**Computed mean nearest-neighbour distance and formation energy, crystals of space group Imm2**

Below are 8 crystals of space group Imm2 with their mean nearest-neighbour distance and formation energy, all calculated with r2SCAN using VASP 6.6.1.

| crystal | mean nearest-neighbour distance (Å) | formation energy (eV/atom) |
|---|---|---|
| HfTi2NbO8 | 1.99 | -3.347 |
| HfTi2MoO8 | 1.97 | -3.133 |
| ScGaCu2O4 | 1.89 | -2.041 |
| ZrHf2Ti2N5 | 2.20 | -1.958 |
| Al3Sb2P | 2.48 | -0.377 |
| Ta4Si7Ge | 2.67 | -0.329 |
| Ga5As3N2 | 2.14 | -0.298 |
| Hg3TeSeS | 2.67 | -0.190 |

Hg3TeSeS has the highest formation energy in the table, -0.190 eV/atom. HfTi2NbO8 has the lowest formation energy, -3.347 eV/atom. Crystals with a higher formation energy mostly have a larger mean nearest-neighbour distance.

The tendency does not hold for ScGaCu2O4 against HfTi2NbO8. With a formation energy of -2.041 eV/atom against -3.347 eV/atom, ScGaCu2O4 still has a mean nearest-neighbour distance of 1.89 Å, which is smaller than the 1.99 Å of HfTi2NbO8. The mean formation energy is -2.840 eV/atom among the 3 crystals that contain oxygen and -0.630 eV/atom among the rest.